Using GPAW 26.7.0 with PBEsol, we calculated the mean nearest-neighbour distance and density of 15 crystals of space group Cmmm. The table summarises these values. We should keep in mind that the mean atomic mass comes from the formula alone, not from the calculations.

| crystal | mean nearest-neighbour distance (Å) | density (g/cm³) | mean atomic mass (u) |
|---|---|---|---|
| ZrSi3O8 | 1.819 | 4.6 | 25 |
| VCdO3 | 1.884 | 4.4 | 42 |
| NbSnO4 | 2.031 | 6.3 | 46 |
| Fe3Co2Ni | 2.431 | 8.6 | 57 |
| Al2NiRu | 2.509 | 7.1 | 53 |
| MnAl4NiRu2 | 2.528 | 6.9 | 53 |
| Cu5Pt | 2.539 | 11.7 | 85 |
| TlAsCl4 | 2.570 | 3.9 | 70 |
| TaRu | 2.693 | 15.1 | 141 |
| WMo2 | 2.714 | 13.5 | 125 |
| In2Cu | 2.799 | 8.2 | 98 |
| Y2MgCdNi | 2.806 | 5.5 | 75 |
| InSbTe4 | 2.910 | 6.0 | 124 |
| SnPb7Se4S4 | 2.971 | 7.8 | 126 |
| Pb4TeSe3 | 3.057 | 8.4 | 149 |

For the mean nearest-neighbour distance, the two extremes are Pb4TeSe3, at 3.057 Å, and ZrSi3O8, at 1.819 Å. Crystals with a larger mean nearest-neighbour distance mostly have a higher mean atomic mass as well, although this is a tendency rather than a strict rule. An exception appears with Y2MgCdNi and TaRu. The mean atomic mass of Y2MgCdNi is lower (75 u, against 141 u for TaRu), even though Y2MgCdNi has the larger mean nearest-neighbour distance (2.806 Å, against 2.693 Å). We should keep in mind that these results do not show whether each crystal can be made. Some are known only from calculations.